The table below lists the outward shift of the neighbours and defect formation energy of 14 point defects in crystals that contain nitrogen. All values were calculated with PET-OMat-S in UPET.

```
crystal,crystal structure,defect,mean outward shift of neighbours (Å),defect formation energy (eV)
Sc4AlInN6,Cmmm,"N vacancy (site 1 of 4), cell of 23 atoms",0.02,1.80
ZrTiN2,P4/mmm,"Zr-on-Ti antisite, cell of 32 atoms",0.05,-0.23
AlGa3In2N6,P3m1,"Ga vacancy (site 1 of 3), cell of 35 atoms",0.30,6.93
TaWMo2N4,P2/m,"Mo vacancy (site 1 of 2), cell of 31 atoms",0.01,0.63
HfTi2CN2,I4mm,"Hf vacancy, cell of 29 atoms",0.09,4.07
ZrNbCN,R3m,"Zr vacancy, cell of 27 atoms",0.06,4.17
Mg2SiGeN4,P2_1,"Mg vacancy (site 1 of 2), cell of 31 atoms",0.18,6.00
CaCN2,R-3m,"C vacancy, −0.5% biaxial strain in the (0001) plane, cell of 31 atoms",-0.61,3.35
YAlIn2N4,P3m1,"Al vacancy, +1.5% biaxial strain in the (0001) plane, cell of 31 atoms",0.17,6.74
TiTaCN,P4/mmm,"Ti vacancy, cell of 31 atoms",0.03,3.93
Zr8C3N5,Cm,"C-on-N antisite (site 5 of 5), cell of 32 atoms",-0.01,1.82
HfTi2N3,P-3m1,"Hf-on-Ti antisite, cell of 24 atoms",0.03,0.00
Ca4In2N,I4_1/amd,"N vacancy, cell of 27 atoms",0.14,2.77
Li16Nb2N8O,R-3,"N vacancy (site 1 of 2), cell of 26 atoms",0.08,3.78
```

Crystals with a higher defect formation energy generally also had a larger outward shift of the neighbours. An exception to this tendency was the C vacancy in CaCN2: its defect formation energy was higher than that of the Zr-on-Ti antisite in ZrTiN2 (3.35 eV against -0.23 eV), yet its outward shift of the neighbours was smaller (-0.61 Å against 0.05 Å). The outward shift of the neighbours was largest for the Ga vacancy in AlGa3In2N6, at 0.30 Å, and smallest for the C vacancy in CaCN2, at -0.61 Å.